## Results for point defects in crystals that contain tantalum: substitution energy and density of states near the Fermi level

With PBE in SIESTA, the substitution energy and density of states near the Fermi level were calculated for 13 point defects in crystals that contain tantalum, and the table collects the results.

\begin{tabular}{lrrrr}
\hline
crystal & crystal structure & defect & substitution energy (eV) & DOS within 0.4 eV of the Fermi level (states/eV per atom) \\
\hline
TaAgS3 & Cmcm & Re-doped, cell of 30 atoms & 3.318 & 0.15 \\
TaNb3Al12 & Pmmm & Ti-doped, cell of 32 atoms & 0.072 & 0.21 \\
TaNbN2 & P-6m2 & C-doped, cell of 36 atoms & 1.300 & 0.23 \\
TaNbP2 & P-6m2 & Hf-doped, cell of 36 atoms & -0.162 & 0.30 \\
TaB2 & P6/mmm & Hf-doped, +0.75\% biaxial strain in the (0001) plane, cell of 24 atoms & -1.135 & 0.31 \\
TaSiC2 & P6\_3mc & Al-doped, cell of 32 atoms & -0.354 & 0.33 \\
TaNbW2S8 & – & I-doped, sheet, cell of 36 atoms & 0.636 & 0.37 \\
TaC & zinc blende & N-doped, cell of 32 atoms & -1.895 & 0.37 \\
Ta2SiGe & Imm2 & Bi-doped, cell of 32 atoms & 2.869 & 0.43 \\
TiTaAl4 & Imma & Si-doped, cell of 24 atoms & 0.114 & 0.48 \\
Ta2AlMoN2 & P4mm & O-doped, cell of 24 atoms & -0.770 & 0.54 \\
TiTaAl2 & P2/m & Sn-doped, cell of 36 atoms & 0.328 & 0.86 \\
TaCo2Ir & P4/mmm & Au-doped, cell of 32 atoms & 1.250 & 0.89 \\
\hline
\end{tabular}

No clear relation between density of states near the Fermi level and substitution energy emerges from the table. The substitution energy ranges from −1.895 eV for N-doped TaC to 3.318 eV for Re-doped TaAgS3.